## Computed values of band gaps for crystals of space group P-43m that contain phosphorus

For 7 crystals of space group P-43m that contain phosphorus, the band gaps were calculated with RPBE in Elk, and the results are collected in the following table. Prior to these calculations, the structures had been relaxed with PBEsol. The column of mean atomic masses is derived from the formulae and does not depend on the calculations.

<table>
<tr><th>crystal</th><th>mean atomic mass (u)</th><th>band gap (eV)</th></tr>
<tr><td>Al4P3N</td><td>27</td><td>0.601</td></tr>
<tr><td>InB3P4</td><td>34</td><td>0.000</td></tr>
<tr><td>Al4AsP3</td><td>34</td><td>1.358</td></tr>
<tr><td>Al3InP4</td><td>40</td><td>1.833</td></tr>
<tr><td>Al4SbP3</td><td>40</td><td>0.608</td></tr>
<tr><td>Ga3InP4</td><td>56</td><td>1.364</td></tr>
<tr><td>VHgPb3P4</td><td>111</td><td>0.000</td></tr>
</table>

The values of the band gap are scattered without apparent order when they are set against the mean atomic mass.